The table lists the work function and density of states near the Fermi level of 6 films that contain boron. All values were calculated with r2SCAN in the unnamed code. Before these calculations, all structures had been relaxed with PBE.

```
crystal       crystal structure   film  work function (eV)  DOS within 0.2 eV of the Fermi level (states/eV per atom)
MnFeB8(110)                P2/m  5.0 Å               5.094                                                       0.14
Mn2WB4(010)                Immm  4.6 Å               5.020                                                       0.51
ReB2(10-10)            P6_3/mmc  7.6 Å               4.825                                                       0.29
WB(110)                I4_1/amd  6.7 Å               4.607                                                       0.45
FeCo3B2(110)               Fmm2  5.5 Å               4.458                                                       0.59
Fe3CoB2(110)               Fmm2  5.4 Å               4.076                                                       0.56
```

Where the work function is larger, the density of states near the Fermi level is usually lower. Mn2WB4(010) runs against this tendency when compared with ReB2(10-10). Its work function is larger, with 5.020 eV as opposed to 4.825 eV. Its density of states near the Fermi level, however, is higher, with 0.51 states/eV per atom as opposed to 0.29 states/eV per atom. Across the table, the work function is largest for MnFeB8(110) and smallest for Fe3CoB2(110). The two values are 5.094 eV and 4.076 eV.